# Calculated values: band gap and ionisation energy of films that contain phosphorus

This table covers 19 films that contain phosphorus. Their band gap and ionisation energy were obtained from calculations with PBE in Quantum ESPRESSO 7.5.

| crystal | crystal structure | film | band gap (eV) | ionisation energy (eV) |
|---|---|---|---|---|
| Ga3Sb2P(110) | – | 13 Å, P at the surface | 0.2 | 4.691 |
| RuP4(001) | P-1 | 11.7 Å | 0.3 | 4.973 |
| Al3Ga3Sb3As2P(10-10) | P31m | 18.8 Å | 0.5 | 4.516 |
| GaInAsP(100) | Pmn2_1 | 6.2 Å | 0.6 | 5.168 |
| InBP2(11-20) | P3m1 | 3.7 Å | 0.9 | 5.254 |
| GaInSbP(11-20) | P3m1 | 8.5 Å | 0.9 | 4.839 |
| GaInP2(11-20) | P3m1 | 6.1 Å | 1.1 | 5.524 |
| BaMg2P2(11-20) | P-3m1 | 11.0 Å | 1.2 | 3.949 |
| Al2Ga2PN3(11-20) | P3m1 | 6.6 Å | 1.3 | 5.035 |
| Al5As4P(100) | Imm2 | 8.0 Å | 1.3 | 5.427 |
| Al5AsP3N(100) | – | 8 Å, N at the surface | 1.3 | 5.172 |
| MgGeP2(110) | I-42d | 4.1 Å | 1.4 | 5.658 |
| Ga2InP3(110) | Cmc2_1 | 11.7 Å | 1.5 | 5.290 |
| Ga4As3P(010) | Cm | 4.0 Å | 1.6 | 5.305 |
| GaIn2As2P(11-20) | P3m1 | 4.2 Å | 1.7 | 5.276 |
| In5AsP4(100) | I-4m2 | 4.2 Å | 1.7 | 5.264 |
| Al2In3P5(11-20) | R3m | 4.1 Å | 2.0 | 5.689 |
| AlP(0001) | R-3m | 6.6 Å | 2.2 | 5.585 |
| ZnP2O6(001) | C2/c | 9.5 Å | 2.5 | 7.247 |

Among the crystals listed, ZnP2O6(001) has the largest band gap, at 2.5 eV, and Ga3Sb2P(110) the smallest band gap, at 0.2 eV. In most pairs of crystals, the one whose ionisation energy is higher also has the larger band gap. GaInP2(11-20) has a higher ionisation energy than In5AsP4(100) (5.524 eV against 5.264 eV), yet its band gap is smaller, at 1.1 eV against 1.7 eV. Another counterexample is RuP4(001), whose ionisation energy is higher than that of BaMg2P2(11-20) (4.973 eV against 3.949 eV), while its band gap, at 0.3 eV, is smaller than the 1.2 eV of BaMg2P2(11-20). A mean band gap of 0.5 eV applies to the 3 crystals that contain antimony, while the rest average 1.4 eV. The ionisation energy hardly distinguishes GaInAsP(100) from In5AsP4(100), at 5.168 eV and 5.264 eV, whereas the band gap differs clearly: 0.6 eV against 1.7 eV.